For 11 crystals that contain zinc, the table gives formation energy and maximum zone-centre phonon frequency without LO shift as calculated with PET-OMat-S in UPET.

| crystal | formation energy (eV/atom) | max. phonon at Γ, no LO shift (cm⁻¹) |
|---|---|---|
| Zn2Ga2C3 (R3m) | 0.80 | 577 |
| Zn4Be4SeS7 (P3m1) | −0.86 | 600 |
| ZnPbSe2 (I4/mcm) | −0.49 | 209 |
| ZnNi2Re (Pmmm) | −0.01 | 254 |
| ZnAlPS (R3m) | −0.73 | 440 |
| TiZn3 (Fm-3m) | −0.09 | 227 |
| ZnCdHgS3 (Cm) | −0.52 | 294 |
| Zn7Cu3 (C2) | −0.07 | 225 |
| Mn3ZnN (Pm-3m) | −0.27 | 605 |
| ZnCd5Te4Se2 (P3m1) | −0.50 | 179 |
| Mg3Zn3In4N8 (C2) | −0.04 | 585 |

At the top of the range, Zn2Ga2C3 reaches a formation energy of 0.80 eV/atom. At the bottom stands Zn4Be4SeS7 with −0.86 eV/atom. The formation energy does not follow the maximum zone-centre phonon frequency without LO shift in any clear way across these crystals.

On average, the formation energy is −0.70 eV/atom for the 3 crystals that contain sulfur and −0.08 eV/atom for the others. Zn2Ga2C3 and Mg3Zn3In4N8 have nearly the same maximum zone-centre phonon frequency without LO shift, 577 cm⁻¹ and 585 cm⁻¹, yet clearly different values of formation energy: 0.80 eV/atom and −0.04 eV/atom.